# Electron affinity, surface energy, mean nearest-neighbour distance and ionisation energy in films with (11-20) faces

Calculations with PBEsol+D3 in SIESTA gave the electron affinity, surface energy, mean nearest-neighbour distance and ionisation energy of 9 films with (11-20) faces. The table shows the results.

| crystal | crystal structure | film | electron affinity (eV) | surface energy (J/m²) | mean nearest-neighbour distance (Å) | ionisation energy (eV) |
|---|---|---|---|---|---|---|
| CdO(11-20) | wurtzite | 7.2 Å | 5.2 | 1.190 | 2.142 | 6.01 |
| InN(11-20) | wurtzite | 9.0 Å | 4.9 | 1.644 | 2.131 | 5.39 |
| GaInSb2(11-20) | P3m1 | 6.8 Å | 4.3 | 0.586 | 2.699 | 4.83 |
| MgGeN2(11-20) | P3m1 | 6.4 Å | 3.9 | 1.548 | 1.864 | 4.92 |
| CdS(11-20) | wurtzite | 6.2 Å | 3.7 | 0.660 | 2.474 | 5.99 |
| Zn3Te2Se(11-20) | P3m1 | 6.4 Å | 3.7 | 0.548 | 2.522 | 5.37 |
| MgZnSe2(11-20) | R3m | 4.1 Å | 3.1 | 0.606 | 2.431 | 6.07 |
| CdTe(11-20) | wurtzite | 4.6 Å | 2.9 | 0.389 | 2.751 | 5.50 |
| LaAuO2(11-20) | R-3m | 3.9 Å | 1.4 | 1.012 | 2.050 | 4.50 |

The ionisation energy is highest for MgZnSe2(11-20), at 6.07 eV. It is lowest for LaAuO2(11-20), at 4.50 eV. The ionisation energy and the mean nearest-neighbour distance appear unrelated in this table. The 3 crystals that contain cadmium have a mean ionisation energy of 5.83 eV. The others have a mean of 5.18 eV.